Listed are 11 crystals of space group P222_1 and their density and volume per atom. The calculations used PET-MAD-S 1.6 and were carried out in UPET. No calculation lies behind the mean atomic mass. It follows directly from the formula.

```
crystal     mean atomic mass (u)  density (g/cm³)  volume per atom (Å³)
BC2N                          12             3.46                   5.9
Al2GaInN4                     37             5.18                  11.8
SiGeO4                        27             2.97                  15.3
Ga2AgAuS4                     72             5.52                  21.5
AlInAu2S4                     83             6.08                  22.7
TiSi2Ge4Sn                    64             4.42                  24.1
ScInAu2S4                     85             5.87                  24.1
ScInAg2S4                     63             4.29                  24.4
InTlAu2S4                    105             6.86                  25.4
CdHgSeS                      106             6.40                  27.5
In4Sb2AsP                    101             5.45                  30.8
```

Among these crystals, InTlAu2S4 has the highest density (6.86 g/cm³) and SiGeO4 the lowest density (2.97 g/cm³). Crystals with a higher mean atomic mass tend to have a higher density as well. Not every crystal fits. In4Sb2AsP has the higher mean atomic mass (101 u, against 83 u for AlInAu2S4) but the lower density (5.45 g/cm³, against 6.08 g/cm³). The volume per atom explains the difference. For In4Sb2AsP it is 30.8 Å³, for AlInAu2S4 it is 22.7 Å³. That is enough to make In4Sb2AsP the less dense crystal, even with its heavier atoms.